Calculated band gap and density for crystals of space group I-4m2 that contain selenium

This table holds calculated band gap and density for 13 crystals of space group I-4m2 that contain selenium. The method was r2SCAN, and the program VASP 6.6.1.

```json
[
  {"crystal": "Zn5TeSe2S2", "band gap (eV)": 1.671, "density (g/cm³)": 4.998},
  {"crystal": "Cd2HgTe2Se", "band gap (eV)": 0.353, "density (g/cm³)": 6.335},
  {"crystal": "NaTlSe2", "band gap (eV)": 0.000, "density (g/cm³)": 6.096},
  {"crystal": "Hg5SeS4", "band gap (eV)": 0.000, "density (g/cm³)": 7.484},
  {"crystal": "Cd2HgSe3", "band gap (eV)": 0.408, "density (g/cm³)": 6.283},
  {"crystal": "Sn4TeSeS2", "band gap (eV)": 0.000, "density (g/cm³)": 5.662},
  {"crystal": "ZnCd4Se5", "band gap (eV)": 1.105, "density (g/cm³)": 5.478},
  {"crystal": "ZnHg2Se3", "band gap (eV)": 0.000, "density (g/cm³)": 7.162},
  {"crystal": "Ga2CuPSe2", "band gap (eV)": 0.556, "density (g/cm³)": 5.097},
  {"crystal": "TlAuSe2", "band gap (eV)": 0.000, "density (g/cm³)": 8.966},
  {"crystal": "Zn5SeS4", "band gap (eV)": 2.443, "density (g/cm³)": 4.401},
  {"crystal": "Ga2GeTe2Se2", "band gap (eV)": 0.000, "density (g/cm³)": 6.014},
  {"crystal": "Al2CuPSe2", "band gap (eV)": 1.318, "density (g/cm³)": 4.000}
]
```

A higher density mostly goes together with a smaller band gap in this table. Against the tendency, Cd2HgTe2Se shows a higher density than Sn4TeSeS2 (6.335 g/cm³ against 5.662 g/cm³) together with a larger band gap (0.353 eV against 0.000 eV). The density of Zn5TeSe2S2 is 4.998 g/cm³ and that of Ga2CuPSe2 is 5.097 g/cm³, almost equal. Their band gap, however, differs clearly: 1.671 eV against 0.556 eV.